Table of effective electron mass and minimum direct gap for crystals that contain oxygen

The table lists the effective electron mass and minimum direct gap of 12 crystals that contain oxygen, calculated with mBJ in VASP 6.6.1. Before the calculations, each structure was relaxed using LDA. The mean atomic mass was obtained from the formula and is not an output of the runs.

```
crystal            electron mass (mₑ)  minimum direct gap (eV)  mean atomic mass (u)
Zr2TiGeO8 (Pmm2)                0.985                    3.553                  35.9
BaSrHf2O6 (Amm2)                0.541                    5.542                  67.8
GeO2 (P3_221)                   0.515                    5.882                  34.9
TiSnPb2O6 (I4/m)                0.503                    2.966                  67.7
Hf2SiGeO8 (C2/m)                0.497                    3.552                  48.8
ZrTiGe2O6 (I4mm)                0.444                    3.249                  38.0
AlAgO2 (R-3m)                   0.435                    3.517                  41.7
MgZn2O3 (Imm2)                  0.383                    3.311                  33.8
SrCaSn2O6 (I-42m)               0.365                    3.873                  46.1
YTaGe2O6 (Fm-3m)                0.360                    2.340                  51.1
ScTaGe2O6 (Fm-3m)               0.346                    2.811                  46.7
TaAlGe2O6 (Fm-3m)               0.333                    2.897                  44.9
```

Of all entries, GeO2 has the largest minimum direct gap (5.882 eV) and YTaGe2O6 the smallest minimum direct gap (2.340 eV). The minimum direct gap and the effective electron mass tend to rise together: a larger minimum direct gap usually comes with a larger effective electron mass. SrCaSn2O6 and TiSnPb2O6 go against this tendency. SrCaSn2O6 has the larger minimum direct gap (3.873 eV against 2.966 eV), yet its effective electron mass is smaller: 0.365 mₑ against 0.503 mₑ. Zr2TiGeO8 and AlAgO2 have nearly the same minimum direct gap, 3.553 eV and 3.517 eV, but clearly different effective electron masses: 0.985 mₑ and 0.435 mₑ. Averaged over the 3 crystals that contain tantalum, the minimum direct gap is 2.683 eV. For the rest it is 3.938 eV.